**Crystals of space group I-4: calculated mean nearest-neighbour distance and effective hole mass**

Below are mean nearest-neighbour distance and effective hole mass for 7 crystals of space group I-4. All numbers come from PBEsol calculations run in ABINIT 10.8.3.

| crystal | mean nearest-neighbour distance (Å) | hole mass (mₑ) |
|---|---|---|
| AlPO4 | 1.57 | 3.918 |
| SrW2PbO8 | 1.92 | 2.236 |
| Li8PH2N | 1.97 | 1.686 |
| ZrHfTi2O8 | 1.89 | 1.674 |
| In2CdS4 | 2.48 | 0.398 |
| GaInTe5 | 2.74 | 0.288 |
| Cd5Te4Se | 2.73 | 0.135 |

Sorting by mean nearest-neighbour distance puts the crystals roughly, but not strictly, in order of falling effective hole mass. Not every pair fits. SrW2PbO8 has 1.92 Å for the mean nearest-neighbour distance and ZrHfTi2O8 has 1.89 Å, but the effective hole mass of SrW2PbO8 (2.236 mₑ) is larger than that of ZrHfTi2O8 (1.674 mₑ).